Band gap and density, computed for crystals that contain sulfur

This table covers 9 crystals that contain sulfur. Their band gap and density were calculated with PBE+D2 using Quantum ESPRESSO.

```
crystal       structure  band gap (eV)  density (g/cm³)
NiS           NiAs type           0.00             5.80
CdS           rock salt           0.22             6.15
Mg2ZnCdS4          P4mm           0.67             4.15
Al4TeSe2S          P3m1           0.74             3.51
ZrS2          CdI2 type           0.82             3.82
NiS           rock salt           0.00             5.85
MnS           rock salt           0.00             4.63
Rb2S       antifluorite           2.08             2.97
MoS2           P6_3/mmc           0.91             4.85
```

- Between Rb2S, at 2.97 g/cm³, and CdS, at 6.15 g/cm³, lie all other densities of the table.
- The band gap and the density mostly move in opposite directions in this table.
- CdS runs against this tendency: its band gap of 0.22 eV is larger than that of NiS (NiAs type) (0.00 eV), yet its density, 6.15 g/cm³, is higher than the 5.80 g/cm³ of NiS (NiAs type).